## Calculated shear modulus and formation energy of crystals that contain aluminium

Listed below are 14 crystals that contain aluminium with their shear modulus and formation energy. These are calculated values, obtained with PBEsol in the unnamed plane-wave code.

```
crystal	structure	shear modulus (GPa)	formation energy (eV/atom)
AlGaIn4P6	P3m1	35	-0.2707
YAlIn2O6	R3	73	-2.4325
Ti2Al5Ru	P4/mmm	65	-0.3470
AlGa2InSb4	Pmm2	27	-0.0959
Al3GaIn2Sb6	P3m1	25	-0.0788
La2Al3Pb	Pmm2	45	-0.4500
AlGa3Bi2As2	Cm	29	-0.0853
Al2Ru	Cmcm	96	-0.6055
Sc3Al2BN6	C2/m	88	-1.2849
AlGaAsP	Pm	45	-0.4273
Al3NiCuRu	P4mm	85	-0.5459
AlGaIn2AsP3	Cm	38	-0.3163
MnAlNiAu	Pmmm	62	-0.2302
Ti3AlN4	R-3m	197	-1.7389
```

- Crystals with a higher shear modulus tend, on the whole, to have a lower formation energy.
- For Al2Ru and YAlIn2O6 the tendency is reversed. The shear modulus is 96 GPa for Al2Ru and 73 GPa for YAlIn2O6, while the formation energy is -0.6055 eV/atom and -2.4325 eV/atom, so that the formation energy of Al2Ru is higher despite its higher shear modulus.
- Averaged over the 6 crystals that contain gallium, the shear modulus is 33 GPa. For the remaining crystals it is 89 GPa.